The following table covers 9 point defects in crystals that contain lithium. Their change in volume per atom, maximum atomic spin moment and maximum gap near the Fermi level are not measured values but results of PBE calculations that I carried out with VASP.

```
crystal    crystal structure                      defect  change in volume (%)  max. spin moment of an atom (μB)  max. gap near the Fermi level (eV)
NaLiNb2O6                 R3                    12.5% Ti                 -0.40                              0.09                                 3.0
CsLiTeO4                 I-4   V-doped, cell of 28 atoms                 -0.80                              0.22                                 2.4
NaLi3C4                 Pmm2   P-doped, cell of 32 atoms                  4.94                              0.24                                 2.5
Li3SbTe4               P-43m   P-doped, cell of 32 atoms                 -2.23                              0.26                                 0.5
Li4SeS                  R-3m   P-doped, cell of 24 atoms                  1.34                              0.28                                 2.2
LiI                NiAs type  Se-doped, cell of 48 atoms                 -1.13                              0.28                                 4.1
Li2ZrWO6                  R3                     16.7% N                  2.00                              0.48                                 1.8
LiTaO3                   R-3                     12.5% W                 -0.43                              0.64                                 3.5
Li4H3BrO3             P2_1/m                    12.5% Co                 -0.07                              1.80                                 2.4
```

The change in volume per atom is largest for P-doped NaLi3C4 and smallest for P-doped Li3SbTe4, with values of 4.94 % and -2.23 %. No clear trend links the changes in volume per atom in the table to the maximum atomic spin moments.